# Computed values of bulk modulus and elastic constant C44 for crystals of four elements

This table gives calculated values of the bulk modulus and elastic constant C44 for 16 crystals of four elements, with every calculation done in UPET at the PET-MAD-S 1.6 level.

```
crystal             bulk modulus (GPa)  C44 (GPa)
Rb2AgSbI6 (P4/mmm)                18.0          4
LiZnPTe4 (I-4)                    21.9         16
Sr2TlAsI2 (P-6m2)                 25.5         14
Zn2HgTe2S (P3m1)                  48.6         19
Al3In3Sb5As (P3m1)                48.6         22
GaInSbAs (R3m)                    51.5         25
ZnCdSeS (P3m1)                    59.8         17
Al2GaIn2As5 (R3m)                 61.6         30
Cu2HgPbS4 (I-42m)                 64.9         29
Al5SbAs3P (R3m)                   65.4         34
InAuPdSn (P3m1)                   89.4         44
Lu6ZnGeC2 (P4/mmm)               103.8         63
Sc4AlGa3N8 (P-4)                 163.1         85
YGa6InN8 (P-42m)                 167.1        105
Zn2GaPN4 (I-4)                   188.9        156
SiGe4SnN8 (R3m)                  236.3        155
```

The elastic constant C44 ranges from 4 GPa for Rb2AgSbI6, which has the lowest elastic constant C44, up to 156 GPa for Zn2GaPN4, which has the highest elastic constant C44. Crystals with a higher elastic constant C44 tend to have a higher bulk modulus as well, although this is a general tendency and not a strict rule. An example that breaks the trend is Al3In3Sb5As, whose elastic constant C44 of 22 GPa is higher than the 17 GPa of ZnCdSeS, but whose bulk modulus of 48.6 GPa is lower than the 59.8 GPa of ZnCdSeS. If the table is split into the 4 crystals that contain nitrogen and the others, the mean elastic constant C44 is 125 GPa for the first group and 26 GPa for the second.